**Calculated volume per atom, product of resistivity and mean free path, Fermi velocity and basal-plane Drude plasma energy for a set of crystals that contain nickel**

For each of 10 crystals that contain nickel, we calculated the volume per atom, product of resistivity and mean free path, Fermi velocity and basal-plane Drude plasma energy with PBEsol, using VASP 6.6.1.

```json
[
  {"crystal": "Ti2NiMo (P4/mmm)", "volume per atom (Å³)": 14.2, "resistivity × mean free path (×10⁻¹⁶ Ω m²)": 9.092, "mean Fermi velocity (×10⁵ m/s)": 2.94, "basal-plane Drude plasma energy (eV)": 4.78},
  {"crystal": "NiCu2Ag (R3m)", "volume per atom (Å³)": 12.5, "resistivity × mean free path (×10⁻¹⁶ Ω m²)": 8.039, "mean Fermi velocity (×10⁵ m/s)": 5.36, "basal-plane Drude plasma energy (eV)": 6.20},
  {"crystal": "FeNi2Cu (R3m)", "volume per atom (Å³)": 10.8, "resistivity × mean free path (×10⁻¹⁶ Ω m²)": 7.029, "mean Fermi velocity (×10⁵ m/s)": 2.85, "basal-plane Drude plasma energy (eV)": 5.77},
  {"crystal": "NiPd (P4/nmm)", "volume per atom (Å³)": 12.6, "resistivity × mean free path (×10⁻¹⁶ Ω m²)": 6.509, "mean Fermi velocity (×10⁵ m/s)": 2.67, "basal-plane Drude plasma energy (eV)": 6.24},
  {"crystal": "FeNiMo (P3m1)", "volume per atom (Å³)": 12.5, "resistivity × mean free path (×10⁻¹⁶ Ω m²)": 6.246, "mean Fermi velocity (×10⁵ m/s)": 3.06, "basal-plane Drude plasma energy (eV)": 6.91},
  {"crystal": "CoNiPt2 (R3m)", "volume per atom (Å³)": 13.1, "resistivity × mean free path (×10⁻¹⁶ Ω m²)": 6.138, "mean Fermi velocity (×10⁵ m/s)": 3.54, "basal-plane Drude plasma energy (eV)": 7.39},
  {"crystal": "CoNiPt (P3m1)", "volume per atom (Å³)": 12.3, "resistivity × mean free path (×10⁻¹⁶ Ω m²)": 5.992, "mean Fermi velocity (×10⁵ m/s)": 3.31, "basal-plane Drude plasma energy (eV)": 7.18},
  {"crystal": "NiAgRu2 (R-3m)", "volume per atom (Å³)": 13.5, "resistivity × mean free path (×10⁻¹⁶ Ω m²)": 5.771, "mean Fermi velocity (×10⁵ m/s)": 3.09, "basal-plane Drude plasma energy (eV)": 7.05},
  {"crystal": "NiAgRu2 (P4/mmm)", "volume per atom (Å³)": 13.4, "resistivity × mean free path (×10⁻¹⁶ Ω m²)": 5.389, "mean Fermi velocity (×10⁵ m/s)": 3.19, "basal-plane Drude plasma energy (eV)": 7.12},
  {"crystal": "Ni2Pd (I4/mmm)", "volume per atom (Å³)": 11.9, "resistivity × mean free path (×10⁻¹⁶ Ω m²)": 4.826, "mean Fermi velocity (×10⁵ m/s)": 2.62, "basal-plane Drude plasma energy (eV)": 6.73}
]
```

Of all the crystals in the table, Ti2NiMo has the largest product of resistivity and mean free path (9.092 ×10⁻¹⁶ Ω m²) and Ni2Pd has the smallest product of resistivity and mean free path (4.826 ×10⁻¹⁶ Ω m²). Sorting the table by basal-plane Drude plasma energy shows the product of resistivity and mean free path mostly decreasing as the basal-plane Drude plasma energy increases. The rule does not hold for every pair. Although CoNiPt2 has the higher basal-plane Drude plasma energy (7.39 eV, compared with 6.73 eV for Ni2Pd), its product of resistivity and mean free path of 6.138 ×10⁻¹⁶ Ω m² is larger than the 4.826 ×10⁻¹⁶ Ω m² of Ni2Pd.